## Electron affinity, ionisation energy and band gap of films with (010) faces

Below are electron affinity, ionisation energy and band gap of 6 films with (010) faces. None of the values is measured. They were computed in SIESTA with PBEsol+D3. The structures were relaxed beforehand with r2SCAN.

```
crystal           crystal structure    film  electron affinity (eV)  ionisation energy (eV)  band gap (eV)
Zn5HgTe6(010)                    Cm  13.0 Å                     3.7                     5.2          1.472
Al2PN(010)                       Cm  10.4 Å                     3.1                     5.5          2.370
GaIn4Sb3As2(010)                 Cm   4.4 Å                     3.5                     4.9          1.329
La3SiI5(010)                    P-1   8.7 Å                     3.5                     4.0          0.556
Mg3ZnCd2Te6(010)                 Cm  13.6 Å                     3.6                     5.5          1.889
LaAsTe(010)                    Pnma   8.3 Å                     3.4                     4.1          0.685
```

The band gap and the ionisation energy tend to rise together. Crystals with a larger band gap mostly have a higher ionisation energy.